## Calculated formation energy, mean nearest-neighbour distance and minimum direct gap for crystals of three elements

Calculated with r2SCAN in GPAW 26.7.0, the formation energy, mean nearest-neighbour distance and minimum direct gap of 7 crystals of three elements are listed here.

```
crystal	structure	formation energy (eV/atom)	mean nearest-neighbour distance (Å)	minimum direct gap (eV)
YAlN2	P3m1	-1.408	1.979	2.9
Na3YF6	Fm-3m	-3.367	2.326	6.1
MgSiP2	I-42d	-0.528	2.328	1.6
Al5GaAs6	Pmm2	-0.604	2.460	1.8
Zn3HgSe4	P3m1	-0.681	2.474	0.7
HfNiGe	half-Heusler	-0.810	2.520	1.6
TaTl3S4	I-43m	-0.833	2.608	2.9
```

As a rule, though not in every case, the crystals with a higher formation energy have a smaller minimum direct gap. An exception is MgSiP2. Its formation energy, −0.528 eV/atom, is higher than that of Zn3HgSe4, −0.681 eV/atom, but its minimum direct gap, 1.6 eV, is larger than the 0.7 eV of Zn3HgSe4. The highest formation energy is that of MgSiP2, at −0.528 eV/atom, and the lowest is that of Na3YF6, at −3.367 eV/atom.